# Table of mean nearest-neighbour distance and work function: films with (101) faces

Each row gives the calculated mean nearest-neighbour distance and work function of one of 12 films with (101) faces (LDA, VASP).

| crystal | crystal structure | film | mean nearest-neighbour distance (Å) | work function (eV) |
|---|---|---|---|---|
| Hf2Si(101) | – | 10 Å, Si at the surface | 2.671 | 3.7 |
| Hf10Si3Ge2(101) | – | 10 Å, Ge at the surface | 2.682 | 3.8 |
| Mg2Ni(101) | I4/mcm | 7.9 Å | 2.463 | 3.9 |
| Hf10Ga2Si3(101) | – | 10 Å, Ga at the surface | 2.683 | 3.9 |
| Hf10Al2Si3(101) | – | 10 Å, Al at the surface | 2.689 | 4.0 |
| Ta2Ni(101) | I4/mcm | 7.5 Å | 2.486 | 4.6 |
| Fe2B(101) | I4/mcm | 7.9 Å | 2.045 | 4.8 |
| AlNi2Cu(101) | – | 8 Å, Al at the surface | 2.429 | 5.0 |
| Ni2CuAg(101) | – | 8 Å, Ag at the surface | 2.417 | 5.1 |
| NiCu(101) | – | 8 Å, Cu at the surface | 2.406 | 5.4 |
| CuO(101) | P4_2/mmc | 7.5 Å | 1.836 | 5.7 |
| Ni2CuRu(101) | – | 8 Å, Ru at the surface | 2.433 | 5.7 |

Broadly, mean nearest-neighbour distance and work function run opposite, so a larger mean nearest-neighbour distance usually means a smaller work function. Compare Ni2CuRu(101) and Fe2B(101): the mean nearest-neighbour distance is 2.433 Å against 2.045 Å, so larger for Ni2CuRu(101), but the work function of Ni2CuRu(101), 5.7 eV, is larger than the 4.8 eV of Fe2B(101). Hf10Al2Si3(101) has the largest mean nearest-neighbour distance in the table, 2.689 Å, and CuO(101) the smallest, 1.836 Å. Mg2Ni(101) and Ni2CuRu(101) have nearly the same mean nearest-neighbour distance (2.463 Å, 2.433 Å) but clearly different work functions (3.9 eV, 5.7 eV).